**Survey of band gaps across crystals of space group P4/mmm**

Listed below are the band gaps of 6 crystals of space group P4/mmm, as obtained from calculations at the HSE06@PBE level with GPAW 26.7.0. Structural relaxation was carried out beforehand with a different method, rev-vdW-DF2. The mean atomic mass requires no calculation of the kind reported here, since it is fixed by the chemical formula.

```
crystal    mean atomic mass (u)  band gap (eV)
MgSiF6                    20.80          3.826
TaAlPb2O6                 71.83          2.911
Pb4SeS3                  125.49          0.650
Pb2SeS                   131.36          0.609
ZnSiF6                    25.93          2.947
MgO                       20.15          3.350
```

Crystals with a larger band gap tend to have a lower mean atomic mass, although the trend is not without exceptions. One departure from the trend concerns MgSiF6 and MgO. With 3.826 eV against 3.350 eV, MgSiF6 has the larger band gap, but its mean atomic mass (20.80 u) is higher than that of MgO (20.15 u). Of the crystals in the table, 3 contain lead. Their band gap averages 1.390 eV, against 3.374 eV for the others. Among the crystals in the table, MgSiF6 has the largest band gap, at 3.826 eV, and Pb2SeS has the smallest band gap, at 0.609 eV.